Point defects in crystals that contain indium: substitution energy, maximum gap near the Fermi level and change in volume per atom

We report here the substitution energy, maximum gap near the Fermi level and change in volume per atom of 9 point defects in crystals that contain indium, as calculated at the r2SCAN level in VASP.

| crystal | crystal structure | defect | substitution energy (eV) | max. gap near the Fermi level (eV) | change in volume (%) |
|---|---|---|---|---|---|
| YScInN3 | Cm | S-doped, cell of 24 atoms | 1.341 | 1.4 | 4.27 |
| InCuTe2 | I-42d | Cd-doped, cell of 32 atoms | 0.303 | 0.3 | 3.03 |
| In5As2P3 | Imm2 | Pb-doped, cell of 30 atoms | 1.534 | 0.2 | 1.68 |
| InN | wurtzite | Bi-doped, cell of 36 atoms | 2.303 | 0.4 | 1.62 |
| Al3InP4 | P-4m2 | Pb-doped, cell of 32 atoms | 1.876 | 1.1 | 1.24 |
| In2O3 | R-3c | Hg-doped, cell of 30 atoms | 5.212 | 0.9 | 1.20 |
| AlGa3In4N8 | P3m1 | Pb-doped, cell of 48 atoms | 2.359 | 0.3 | 0.93 |
| InAlN2 | P3m1 | C-doped, cell of 36 atoms | 4.011 | 1.5 | 0.60 |
| Mg2InAgTe4 | I-42m | Si-doped, cell of 32 atoms | 2.180 | 1.1 | −0.94 |

In general, the change in volume per atom tends to be smaller where the substitution energy is higher. Hg-doped In2O3 and Si-doped Mg2InAgTe4 depart from this pattern: with 5.212 eV against 2.180 eV, Hg-doped In2O3 has the higher substitution energy, yet its change in volume per atom of 1.20 % is larger than the −0.94 % found for Si-doped Mg2InAgTe4. Of the crystals considered, Hg-doped In2O3 has the highest substitution energy, at 5.212 eV, whereas Cd-doped InCuTe2, at 0.303 eV, has the lowest. Only neutral defects are considered, and atoms are taken from or returned to the pure elements.